Below you will find 13 crystals that contain tungsten, each with its volume per atom and density as calculated in VASP with PBE. PBE usually gives volumes slightly larger than measured ones, and so densities slightly too low.

```
crystal,structure,volume per atom (Å³),density (g/cm³)
TiWO5,Pmc2_1,16.58,4.461
WMoO6,P4/nmm,14.47,5.392
Zn2WGeO6,R3,12.51,6.414
Ga3In3WO12,R3,11.81,6.878
NbWO4,I-4m2,11.50,8.197
NbW3Si6Ge2,C2/m,14.37,9.224
FeCo2WP2,Pmc2_1,11.65,9.969
TaWSi2Ge2,P4mm,15.05,10.410
Nb2WCN2,Amm2,10.83,10.466
Hf3Ga2W3,R32,17.75,14.339
W4MoN5,Cm,10.35,14.457
HfTaW,Imma,19.19,15.669
TiW4,C2/m,16.08,16.172
```

I could not find any clear connection between the volume per atom and the density in these crystals. Density is the mean atomic mass divided by the volume per atom. With mass in u and volume in Å³, multiply by 1.6605 to get g/cm³. The volume per atom is largest for HfTaW (19.19 Å³) and smallest for W4MoN5 (10.35 Å³).